### Crystals of space group I-4m2 that contain silver compared by elastic constant C13, Debye temperature, mean nearest-neighbour distance and bulk modulus

The table lists elastic constant C13, Debye temperature, mean nearest-neighbour distance and bulk modulus for 7 crystals of space group I-4m2 that contain silver, all calculated at the PBEsol level with VASP.

| crystal | C13 (GPa) | elastic Debye temperature (K) | mean nearest-neighbour distance (Å) | bulk modulus (GPa) |
|---|---|---|---|---|
| KMnAgS2 | 17.2 | 217.2 | 2.6869 | 34.1 |
| In2AgAsSe2 | 46.8 | 193.1 | 2.6126 | 54.3 |
| Sc2AgAsSe2 | 52.3 | 136.8 | 2.5788 | 56.0 |
| Al2AgAsSe2 | 54.0 | 258.2 | 2.4627 | 64.8 |
| TiAl2Ag | 81.8 | 413.9 | 2.7485 | 113.6 |
| CuAg2Sn | 99.6 | 206.6 | 2.8581 | 106.3 |
| InAgAu2 | 111.2 | 175.7 | 2.8865 | 127.9 |

Between KMnAgS2 (34.1 GPa) and InAgAu2 (127.9 GPa) lies the whole spread of bulk modulus in this table. In general, bulk modulus and elastic constant C13 go up together here, with a few departures. Compare TiAl2Ag with CuAg2Sn. The bulk modulus of TiAl2Ag is 113.6 GPa, that of CuAg2Sn 106.3 GPa, and yet the elastic constant C13 of TiAl2Ag (81.8 GPa) is lower than that of CuAg2Sn (99.6 GPa). Averaged over the 3 crystals that contain selenium, the bulk modulus is 58.4 GPa, against 95.5 GPa for the rest.